**On the density of states near the Fermi level and degree of spin polarisation near the Fermi level of crystals of three elements**

In this section we turn to 7 crystals of three elements, whose density of states near the Fermi level and degree of spin polarisation near the Fermi level were calculated with RPBE using SIESTA and are set out in the table below. The geometries on which these values rest were obtained earlier by relaxation with PBE.

```
crystal   structure  DOS within 0.2 eV of the Fermi level (states/eV per atom)  degree of spin polarisation (%)
Nb3Cr2N5       C2/m                                                      0.454                             21.4
YMnAs2       P4/nmm                                                      0.456                              2.9
Nb3V2N5        C2/m                                                      0.607                             29.5
TaCrCo         P3m1                                                      0.806                             18.1
Fe2NiPt        P2/m                                                      0.890                             62.6
VCo3N         Pm-3m                                                      1.009                             35.9
CoNiPd2      P4/mmm                                                      1.583                             83.4
```

Among these crystals the degree of spin polarisation near the Fermi level is highest for CoNiPd2, at 83.4 %, and lowest for YMnAs2, at 2.9 %. A tendency can be seen between the two properties, in that a higher density of states near the Fermi level usually comes with a higher degree of spin polarisation near the Fermi level. Compare YMnAs2 and Nb3Cr2N5. Although the density of states near the Fermi level of YMnAs2 is higher (0.456 states/eV per atom against 0.454 states/eV per atom), its degree of spin polarisation near the Fermi level (2.9 %) is lower than the 21.4 % of Nb3Cr2N5.